This table holds 7 crystals with the zinc-blende structure. Its columns give the mean nearest-neighbour distance and band gap. All values came from LAK calculations in VASP 6.6.1.

| crystal | mean nearest-neighbour distance (Å) | band gap (eV) |
|---|---|---|
| AlAs | 2.482 | 2.194 |
| BeS | 2.118 | 4.113 |
| BeSe | 2.252 | 3.562 |
| HgSe | 2.736 | 0.000 |
| GaSb | 2.710 | 0.174 |
| BeTe | 2.476 | 2.618 |
| CdSe | 2.699 | 1.233 |

The crystal first by band gap was last by mean nearest-neighbour distance, and so on through the whole table. No pair broke this. The series BeS 2.118 Å, BeSe 2.252 Å, BeTe 2.476 Å replaced one element by the next in its group. Each step raised the mean nearest-neighbour distance.